The formation energy and density given below for 10 crystals of space group P6_3mc that contain sulfur were obtained from PET-OMAD-S calculations performed with UPET 0.3.1.

| crystal | formation energy (eV/atom) | density (g/cm³) |
|---|---|---|
| Li6ZnS4 | -1.22 | 2.250 |
| K6ZnS4 | -1.10 | 2.308 |
| Na6ZnS4 | -1.06 | 2.355 |
| ZnS | -0.83 | 4.208 |
| Zn2SeS | -0.74 | 4.834 |
| Zn3Se2S | -0.71 | 5.018 |
| MgHgS2 | -0.80 | 5.028 |
| Cd2SeS | -0.59 | 5.283 |
| BeHgS2 | -0.52 | 5.950 |
| HgS | -0.19 | 7.629 |

The density and the formation energy are positively correlated in this set, in that a higher density usually goes together with a higher formation energy. A comparison of MgHgS2 and Zn2SeS runs against this tendency. MgHgS2 has the higher density of the two (5.028 g/cm³ against 4.834 g/cm³), while its formation energy (-0.80 eV/atom) is lower than that of Zn2SeS (-0.74 eV/atom). Averaged over the 6 crystals that contain zinc, the formation energy is -0.94 eV/atom. For the other crystals the average is -0.53 eV/atom. Across the table, the formation energy is highest for HgS (-0.19 eV/atom) and lowest for Li6ZnS4 (-1.22 eV/atom). In the series Li6ZnS4 -1.22 eV/atom, Na6ZnS4 -1.06 eV/atom, K6ZnS4 -1.10 eV/atom, only one element is replaced by members further down its group, but the formation energy follows no uniform direction.